# Volume per atom, density and density of states near the Fermi level across crystals of space group Imm2 that contain tin

Here are volume per atom, density and density of states near the Fermi level for 10 crystals of space group Imm2 that contain tin. None of these are measured. They were calculated with PBEsol in GPAW 26.7.0. The mean atomic mass does not depend on the method. It follows from the formula.

| crystal | volume per atom (Å³) | density (g/cm³) | mean atomic mass (u) | DOS within 0.2 eV of the Fermi level (states/eV per atom) |
|---|---|---|---|---|
| Ti3SnO4 | 11.315 | 5.986 | 40.79 | 0.454 |
| Si2GeSnC2 | 14.746 | 5.096 | 45.26 | 0.250 |
| Si3GeSn2 | 24.909 | 4.381 | 65.72 | 0.071 |
| SiGeSn | 25.250 | 4.810 | 73.14 | 0.091 |
| GeSn3C2 | 19.345 | 6.478 | 75.46 | 0.104 |
| Ge5Sn | 24.729 | 5.393 | 80.31 | 0.034 |
| InAgSn | 22.343 | 8.458 | 113.80 | 0.387 |
| Ag2SnTe3 | 32.193 | 6.166 | 119.54 | 0.154 |
| GeSnPb | 32.430 | 6.802 | 132.85 | 0.143 |
| GeSn2Pb3 | 35.505 | 7.262 | 155.27 | 0.228 |

Sort the crystals by volume per atom. The mean atomic mass then mostly rises along the list. So a larger volume per atom tends to go with a higher mean atomic mass. SiGeSn and InAgSn are one exception. The volume per atom of SiGeSn is larger (25.250 Å³ against 22.343 Å³). But its mean atomic mass is lower (73.14 u against 113.80 u). The largest volume per atom in the table belongs to GeSn2Pb3. The smallest belongs to Ti3SnO4.